For 6 point defects in crystals that contain aluminium, the change in volume per atom, maximum gap near the Fermi level and distance to the site's neighbours were calculated with PBE+D3(BJ) using Quantum ESPRESSO, and the results are collected in the table below.

```
crystal	crystal structure	defect	change in volume (%)	max. gap near the Fermi level (eV)	mean distance to neighbours (Å)
AlN	wurtzite	25% C, −0.5% biaxial strain in the (0001) plane	4.23	2.2	1.994
Al2AsP	P-4m2	25% S	-0.61	1.1	2.433
Al2SeS	P-6m2	As-doped, cell of 32 atoms	-0.71	0.8	2.409
AlBPN	P-6m2	Pb-doped, cell of 36 atoms	1.16	0.8	2.067
AlGa3Sb4	P-43m	25% Ge	-4.98	0.4	2.474
Al4TeSeS2	P3m1	25% Zn	-1.31	0.2	2.334
```

Crystals with a larger distance to the site's neighbours tend to have a smaller change in volume per atom, although the trend is not perfect. The trend does not hold everywhere. Compare Al2AsP with 25% S and Al4TeSeS2 with 25% Zn, with a distance to the site's neighbours of 2.433 Å and 2.334 Å respectively. Although Al2AsP with 25% S has the larger distance to the site's neighbours, its change in volume per atom of −0.61 % is larger than the −1.31 % found for Al4TeSeS2 with 25% Zn. At the top of the range for distance to the site's neighbours is AlGa3Sb4 with 25% Ge, with 2.474 Å. At the bottom is AlN with 25% C, with 1.994 Å.